The table lists the density and mean nearest-neighbour distance of 11 crystals of two elements, calculated with PET-MAD-S 1.6+D3(BJ) in UPET.

| crystal | structure | density (g/cm³) | mean nearest-neighbour distance (Å) |
|---|---|---|---|
| BiF3 | P6_3/mmc | 8.64 | 2.35 |
| Sn3N4 | I-43d | 6.62 | 2.05 |
| SnSe2 | CdI2 type | 5.87 | 2.71 |
| ZnTe | zinc blende | 5.73 | 2.63 |
| CuCl | zinc blende | 4.38 | 2.30 |
| AlTe | C2/m | 4.06 | 2.60 |
| As2S3 | R-3m | 4.03 | 2.52 |
| MgTe | zinc blende | 3.81 | 2.78 |
| Sr3P4 | Fdd2 | 3.60 | 2.58 |
| AlP | wurtzite | 2.37 | 2.36 |
| AlP | R-3m | 2.29 | 2.30 |

MgTe has the largest mean nearest-neighbour distance in the table (2.78 Å) and Sn3N4 the smallest (2.05 Å). Across this table, the mean nearest-neighbour distance gives no clear guide to the density. A similar mean nearest-neighbour distance need not mean a similar density: BiF3 and AlP (wurtzite) have mean nearest-neighbour distances of 2.35 Å and 2.36 Å but densities of 8.64 g/cm³ and 2.37 g/cm³.